Mean nearest-neighbour distance, work function and surface energy of films with (0001) faces

I used VASP with LDA to calculate the mean nearest-neighbour distance, work function and surface energy of 13 films with (0001) faces, and the table lists the results.

| crystal | crystal structure | film | mean nearest-neighbour distance (Å) | work function (eV) | surface energy (J/m²) |
|---|---|---|---|---|---|
| LiHg3(0001) | P6_3/mmc | 7.1 Å | 3.01 | 4.37 | 0.637 |
| AlCoW(0001) | P3_112 | 6.4 Å | 2.43 | 4.80 | 2.087 |
| Hf(0001) | P6/mmm | 10.1 Å | 2.82 | 3.47 | 1.956 |
| Pb(0001) | hcp | 17.5 Å | 3.39 | 4.06 | 0.415 |
| Ni(0001) | hcp | 8.0 Å | 2.41 | 5.53 | 2.411 |
| Te(0001) | P3_121 | 4.0 Å | 2.59 | 4.32 | 0.701 |
| MoSi2(0001) | P6_222 | 10.9 Å | 2.48 | 4.50 | 2.354 |
| Ti3AgS3(0001) | P6_3/mmc | 6.7 Å | 2.34 | 4.19 | 1.068 |
| La3Sc(0001) | P6_3/mmc | 14.2 Å | 3.37 | 3.47 | 1.003 |
| Ti(0001) | hcp | 11.5 Å | 2.71 | 4.70 | 2.216 |
| TaSi(0001) | P6_3/mmc | 4.9 Å | 2.50 | 5.03 | 1.683 |
| Mg3Sn(0001) | P6_3/mmc | 10.3 Å | 3.06 | 3.81 | 0.564 |
| Ti3Pb(0001) | P6_3/mmc | 4.7 Å | 2.70 | 4.44 | 1.574 |

A larger mean nearest-neighbour distance usually goes with a smaller work function in this table. Ti(0001) does not fit this tendency: its mean nearest-neighbour distance is larger than that of Ti3AgS3(0001) (2.71 Å against 2.34 Å), yet its work function is larger (4.70 eV against 4.19 eV).